Calculated Fermi velocity, density and density of states near the Fermi level of crystals of space group P4/mmm

The following table gives 18 crystals of space group P4/mmm together with their Fermi velocity, density and density of states near the Fermi level, as obtained from revPBE calculations run in GPAW.

```
crystal  mean Fermi velocity (×10⁵ m/s)  density (g/cm³)  DOS within 0.2 eV of the Fermi level (states/eV per atom)
Sc2ZnSi                             2.8            4.085                                                       0.77
ZrZn2Al                             6.0            6.031                                                       0.34
HfTaC2                              8.0           13.278                                                       0.27
ZrMoC2                              6.1            7.518                                                       0.44
HfTiN2                              7.0            9.609                                                       0.44
AlNi                                7.2            5.768                                                       0.43
TiNbC2                              6.2            6.299                                                       0.33
TiTaN2                              8.4           10.292                                                       0.44
IrRu                                6.6           17.139                                                       0.96
HfTaMo2                             4.5           12.816                                                       1.26
TiTaMo2                             4.3           10.508                                                       1.32
AgHgO                               5.1            9.182                                                       0.41
TiTaC2                              6.8            9.654                                                       0.31
NiRu                                3.5           10.567                                                       1.46
TaNbC2                              8.5           10.909                                                       0.34
Ti2CN                               5.9            5.043                                                       0.33
CuRu                                3.5           10.236                                                       1.46
AgAuO                               7.1           10.367                                                       0.25
```

Of all the crystals in the table, IrRu has the highest density, at 17.139 g/cm³, and Sc2ZnSi the lowest density, at 4.085 g/cm³. In this table the Fermi velocity and the density show no clear relation to each other. Averaged over the 3 crystals that contain ruthenium, the density is 12.647 g/cm³. For the remaining crystals the average is 8.757 g/cm³.

The densities here are likely slightly too low, because revPBE usually gives volumes slightly larger than measured.